The density of states near the Fermi level and distance to the site's neighbours of 12 point defects in crystals that contain silver were calculated with PBE, using VASP, and are collected in the table.

```
crystal	crystal structure	defect	DOS within 0.4 eV of the Fermi level (states/eV per atom)	mean distance to neighbours (Å)
In2Ag	I4/mcm	6.25% Cd	0.39	3.4047
InAg3	C2/m	16.7% Pb	0.29	3.1546
AgSnSe2	R-3m	14.3% Pb	0.29	3.0222
Ag	C2/m	12.5% Pt	0.26	2.9084
Al2CuAg	Pmm2	12.5% In	0.31	2.8927
Mg2CuAgSb2	R3m	Zn-doped, cell of 24 atoms	0.19	2.8381
AgIrRu2	Pmmm	12.5% Pd	1.14	2.7951
AgPt3	Cu3Au type	Mn-doped, cell of 32 atoms	0.90	2.7812
Mg2CuAgAs2	P-4m2	Ge-doped, cell of 24 atoms	0.16	2.7567
Al2AgPd	Heusler	25% Si	0.27	2.7359
Zn5Ni4Ag	P4/mmm	12.5% Fe	0.47	2.6186
LiAg2AsO4	I-42m	Hg-doped, cell of 32 atoms	0.11	2.5422
```

AgIrRu2 with 12.5% Pd has the highest density of states near the Fermi level in the table (1.14 states/eV per atom), and Hg-doped LiAg2AsO4 the lowest density of states near the Fermi level (0.11 states/eV per atom). Within the present data, the distance to the site's neighbours gives no clear indication of the density of states near the Fermi level.